# Crystals of space group R-3m: Debye temperature, volume per atom, band gap and formation energy

The table covers 11 crystals of space group R-3m. Their Debye temperature, volume per atom, band gap and formation energy were not measured but calculated, using PBEsol as implemented in VASP 6.6.1.

\begin{tabular}{lrrrr}
\hline
crystal & elastic Debye temperature (K) & volume per atom (Å³) & band gap (eV) & formation energy (eV/atom) \\
\hline
TiAl2B6 & 1027.72 & 8.428 & 0.0 & -0.357 \\
K3Cu3P2 & 238.87 & 22.488 & 1.2 & -0.309 \\
NaMoO2 & 597.93 & 10.228 & 0.0 & -1.760 \\
K4SeS & 212.85 & 34.896 & 2.2 & -1.077 \\
NaSbSe2 & 243.13 & 25.306 & 0.6 & -0.633 \\
SiC & 1074.13 & 10.927 & 0.3 & 0.063 \\
RbICl2 & 122.00 & 32.419 & 2.1 & -1.195 \\
K3Cu3Sb2 & 180.84 & 27.150 & 1.2 & -0.179 \\
Ca2AsCl & 291.33 & 25.778 & 1.2 & -1.676 \\
ZnPbSe2 & 204.65 & 22.980 & 0.0 & -0.442 \\
ZrMoSi2 & 352.09 & 16.981 & 0.0 & -0.297 \\
\hline
\end{tabular}

In most pairs of crystals, the one with the higher Debye temperature had the smaller volume per atom. K4SeS and K3Cu3Sb2 did not fit this. The Debye temperature of K4SeS was higher (212.85 K against 180.84 K), but its volume per atom, 34.896 Å³, was larger than the 27.150 Å³ of K3Cu3Sb2. At the two ends of the range of Debye temperature stood SiC with 1074.13 K and RbICl2 with 122.00 K.